In the table, 10 films that contain tin are listed together with their band gap, electron affinity and ionisation energy, obtained from rSCAN calculations performed in VASP 6.6.1. The crystal structures used here had previously been relaxed with r2SCAN.

```
crystal,crystal structure,film,band gap (eV),electron affinity (eV),ionisation energy (eV)
SrSnS2(010),P2_1/c,17.5 Å,1.8,2.3,4.1
Si3Sn(010),Fmm2,"9.6 Å, H-capped",0.9,3.8,4.7
SnPb4TeS4(11-20),R3m,4.2 Å,1.5,3.2,4.7
SnPb4Te5(11-20),R-3m,9.1 Å,1.0,3.9,4.9
MgSnAs2(110),I-42d,10.8 Å,1.1,4.4,5.5
Si2SnN4(010),P2_1/m,7.6 Å,0.3,5.5,5.8
ZrSnS4(110),Imma,5.1 Å,1.6,4.7,6.3
Rb2SnBr6(111),Fm-3m,6.1 Å,2.1,4.6,6.7
SnO2(001),Pbcn,10.5 Å,1.1,6.5,7.6
HfSnO4(100),Cmmm,6.7 Å,2.2,5.8,8.1
```

The lowest ionisation energy was calculated for SrSnS2(010), 4.1 eV, whereas HfSnO4(100) reaches the highest ionisation energy in the set, 8.1 eV. The electron affinities roughly follow the ionisation energies, with the larger electron affinities found mostly among the crystals of higher ionisation energy. Compare Rb2SnBr6(111) and Si2SnN4(010): the ionisation energy is higher for Rb2SnBr6(111) (6.7 eV against 5.8 eV), whereas the electron affinity of Rb2SnBr6(111) is smaller (4.6 eV against 5.5 eV). This does not follow the tendency. For the subset of 3 crystals that contain sulfur, the average ionisation energy amounts to 5.0 eV, whereas the other crystals average 6.2 eV.